# Crystals that contain hafnium: maximum zone-centre phonon frequency without LO shift, elastic constant C12, Young's modulus and volume per atom

This table gives calculated maximum zone-centre phonon frequency without LO shift, elastic constant C12, Young's modulus and volume per atom for 18 crystals that contain hafnium. The method is SevenNet-l3i5, and the calculations were done in SevenNet.

```
crystal        structure  max. phonon at Γ, no LO shift (cm⁻¹)  C12 (GPa)  Young's modulus (GPa)  volume per atom (Å³)
KLaHf2Se6         P4/mmm                                266.62         30                     60                  28.2
RbLaHf2S6         P4/mmm                                445.29         34                     91                  24.4
Ba2HfVO6          P4/mmm                                673.18        103                    217                  14.0
Mg2Hf3O8          P6_3mc                                653.36        113                    151                  12.6
HfPtSi      half-Heusler                                231.53        129                     96                  18.9
HfTiInCuO6            R3                                629.07        139                    123                  12.2
HfN            rock salt                                438.70        145                    307                  11.7
Hf2SN2          P6_3/mmc                                633.72        159                    167                  14.3
Zr2HfNbN4          I-4m2                                512.54        162                    286                  11.8
ZrHfTiN3            P3m1                                551.23        167                    320                  11.2
HfCoNiSi2          I-4m2                                490.76        185                    144                  13.5
ZrHfTiN3            I4mm                                585.83        208                    318                  11.3
ZrHf2TiN4           P4mm                                577.07        215                    319                  11.4
HfO2            P4_2/nmc                                670.73        229                    135                  11.3
HfTa2C3           I4/mmm                                650.02        240                    412                  11.7
Hf2Cr3CN4           R-3m                                714.54        254                    266                  10.2
HfTa3NbC5           I4mm                                625.76        254                    411                  11.6
HfW2C3             P-3m1                                610.59        256                    237                  11.1
```

As a rule here, the elastic constant C12 is lower in crystals whose volume per atom is larger. Compare HfTa2C3 with ZrHfTiN3 (P3m1). With 11.7 Å³ against 11.2 Å³, HfTa2C3 has the larger volume per atom. Its elastic constant C12, however, is higher, at 240 GPa against 167 GPa. HfN and HfTa3NbC5 have nearly the same volume per atom, 11.7 Å³ and 11.6 Å³, but clearly different elastic constants C12: 145 GPa and 254 GPa.